**Table of minimum optical phonon frequency and volume per atom, crystals of space group Pmm2 that contain gold**

Below, 14 crystals of space group Pmm2 that contain gold with their minimum optical phonon frequency and volume per atom, each value calculated at the PET-OMat-S level in UPET.

| crystal | min. optical phonon at Γ (cm⁻¹) | volume per atom (Å³) |
|---|---|---|
| In2Au2SbAs2P | 27.5 | 27.34 |
| In12CuAg2Au | -27.9 | 25.50 |
| Sr2Au2SiGe | 59.3 | 25.25 |
| In3Cu2Au2Sn | 30.6 | 20.26 |
| Ag5AuSn2 | 34.4 | 19.43 |
| Zr3Ag3Au2 | -54.5 | 19.41 |
| Au5PdSn2 | 15.9 | 18.98 |
| ZnAg2Au | 58.7 | 17.11 |
| Ag2AuIr | 39.1 | 16.79 |
| CoAg2Au | 61.2 | 16.30 |
| MnCuAuPt | 79.5 | 14.96 |
| NiCuAuPt | 81.3 | 14.08 |
| Cu4AuPd3 | 61.0 | 13.99 |
| ZnFeNiAu | 79.9 | 13.79 |

Volume per atom ranges from 13.79 Å³ for ZnFeNiAu to 27.34 Å³ for In2Au2SbAs2P. In most cases, the crystal with the larger volume per atom has the lower minimum optical phonon frequency. Sr2Au2SiGe goes against this: its volume per atom is larger than that of Au5PdSn2 (25.25 Å³ against 18.98 Å³), yet its minimum optical phonon frequency is higher (59.3 cm⁻¹ against 15.9 cm⁻¹). 3 of the crystals contain indium. Their mean volume per atom is 24.37 Å³, compared with 17.28 Å³ for the rest. In this table an imaginary frequency is listed as a negative number. Any such entry shows that the structure, as given, is not stable.